**Formation energy, maximum zone-centre phonon frequency without LO shift and minimum optical phonon frequency in a set of crystals of space group P3m1 that contain nitrogen**

In the following table I have gathered the formation energy, maximum zone-centre phonon frequency without LO shift and minimum optical phonon frequency of 10 crystals of space group P3m1 that contain nitrogen, which were obtained from PBEsol calculations carried out in VASP 6.6.1.

```
crystal     formation energy (eV/atom)  max. phonon at Γ, no LO shift (cm⁻¹)  min. optical phonon at Γ (cm⁻¹)
BSbN2                           0.2270                                900.84                              162
MgSiSbN                        -0.3681                                854.99                              107
Ta2WCN2                        -0.9180                                720.26                              130
MgGePN                         -0.4434                                700.23                              136
MgGeAsN                        -0.3779                                681.10                              123
AlInSbN                        -0.0058                                661.16                               60
AlSb3PN3                        0.1346                                656.95                              -28
ZrTaCN                         -0.8312                                653.66                              105
MgGeSbN                        -0.1759                                646.62                              100
Ga3InAs2N2                     -0.0150                                595.35                               30
```

There is a tendency in the table for a higher maximum zone-centre phonon frequency without LO shift to go together with a higher minimum optical phonon frequency, even if not every crystal fits it. An example that breaks the trend is MgSiSbN, whose maximum zone-centre phonon frequency without LO shift of 854.99 cm⁻¹ is higher than the 700.23 cm⁻¹ of MgGePN, but whose minimum optical phonon frequency of 107 cm⁻¹ is lower than the 136 cm⁻¹ of MgGePN. In the series MgGePN 700.23 cm⁻¹, MgGeAsN 681.10 cm⁻¹, MgGeSbN 646.62 cm⁻¹, only one element changes as it moves down a group of the periodic table, and the maximum zone-centre phonon frequency without LO shift falls at each step. Whenever a frequency in the table is negative, it indicates an imaginary mode, and the structure is then not stable in this form.